Using SevenNet 0.13.0, I obtained the Debye temperature and mean nearest-neighbour distance of 9 crystals that contain oxygen at the SevenNet-l3i5 level. These calculated values are listed in the table.

```
crystal     structure  elastic Debye temperature (K)  mean nearest-neighbour distance (Å)
TiSiSn2O8        Immm                            632                                 1.89
La2YAl3O9       P-3m1                            601                                 2.04
HfTi2WO8         Pmmm                            505                                 2.01
GaInO3       P6_3/mmc                            481                                 2.02
Sr3ZrNb2O9      P-3m1                            479                                 2.22
Ga2InBiO6         R-3                            382                                 2.04
SrBi2O6         P-31m                            281                                 2.20
In4CO4         Cmc2_1                            279                                 2.11
Ba8S7O          P-3m1                            211                                 3.10
```

On the whole, the mean nearest-neighbour distance falls as the Debye temperature rises: where the Debye temperature is higher, the mean nearest-neighbour distance is mostly smaller. I find a departure from this tendency in Sr3ZrNb2O9 and In4CO4. The Debye temperature is 479 K for Sr3ZrNb2O9 and 279 K for In4CO4, so it is higher for Sr3ZrNb2O9, yet the mean nearest-neighbour distance of Sr3ZrNb2O9, 2.22 Å, is larger than the 2.11 Å of In4CO4. Of the crystals in the table, TiSiSn2O8 has the highest Debye temperature, 632 K, and Ba8S7O has the lowest, 211 K.